# Calculated mean nearest-neighbour distance, density and formation energy across crystals of three elements

We run VASP with PBE on 15 crystals of three elements and report their calculated mean nearest-neighbour distance, density and formation energy in the table. PBE usually gives volumes slightly larger than measured, and so densities slightly too low.

| crystal | structure | mean nearest-neighbour distance (Å) | density (g/cm³) | formation energy (eV/atom) |
|---|---|---|---|---|
| B5As3N2 | Imm2 | 1.7598 | 4.9 | 0.02 |
| Li7InO4 | Pmmm | 1.9155 | 2.7 | -1.44 |
| AlAuO2 | P6_3/mmc | 1.9885 | 9.3 | -1.89 |
| AlIn5N6 | Pmm2 | 2.0882 | 6.3 | -0.11 |
| HfTi2C3 | C2/m | 2.1988 | 7.8 | -0.89 |
| ZrHf3O8 | P4/mmm | 2.1990 | 9.5 | -3.46 |
| Sc7AlN8 | R-3m | 2.2282 | 4.2 | -1.80 |
| La3ScO6 | P3m1 | 2.3140 | 6.0 | -3.37 |
| V4SeS7 | R3m | 2.3356 | 3.9 | -0.78 |
| Hf3Ta5Si8 | Pm | 2.5295 | 10.8 | -0.54 |
| Zr2HfS6 | Immm | 2.6942 | 5.0 | -1.25 |
| Li4AgBr5 | I4/mmm | 2.7321 | 4.0 | -1.36 |
| KCrSe2 | R-3m | 2.7586 | 4.3 | -0.83 |
| ScZn3Ag4 | Im-3m | 2.8271 | 8.0 | -0.03 |
| In2TeS | Ima2 | 2.8348 | 5.3 | -0.34 |

The mean nearest-neighbour distance does not follow the formation energy in any clear way here. The mean nearest-neighbour distance reaches its maximum for In2TeS (2.8348 Å) and its minimum for B5As3N2 (1.7598 Å).